### The volume per atom and Poisson's ratio of crystals of three elements

Calculated with PET-OMat-S in UPET, the volume per atom and Poisson's ratio of 12 crystals of three elements are set out below.

| crystal | structure | volume per atom (Å³) | Poisson's ratio |
|---|---|---|---|
| Hf3MoN4 | Imm2 | 11.22 | 0.2689 |
| Li2FeO4 | Cmcm | 10.90 | 0.3084 |
| V3CN2 | Immm | 8.88 | 0.2907 |
| Cr3W2N5 | P-6m2 | 9.27 | 0.2190 |
| TiMoN2 | P312 | 9.91 | 0.2468 |
| ZrFe2Ge2 | I4/mmm | 14.97 | 0.3510 |
| Ni2PdPt | I4/mmm | 13.24 | 0.3274 |
| TaRh6W | P4/mmm | 14.56 | 0.2612 |
| MnRuP2 | P2_1/m | 12.48 | 0.2645 |
| TiTaAl4 | P2/m | 16.04 | 0.2474 |
| ZrFe2Sn | Heusler | 15.18 | 0.2337 |
| Rb2WI6 | Fm-3m | 43.74 | 0.2660 |

Of the crystals listed, Rb2WI6 has the largest volume per atom (43.74 Å³) and V3CN2 the smallest volume per atom (8.88 Å³). There is no evident connection here between Poisson's ratio and volume per atom. Of the crystals listed, 3 contain tungsten. Their mean volume per atom is 22.52 Å³, compared with 12.54 Å³ for the others. TaRh6W and Rb2WI6 have nearly the same Poisson's ratio (0.2612 and 0.2660) but clearly different volumes per atom (14.56 Å³ and 43.74 Å³).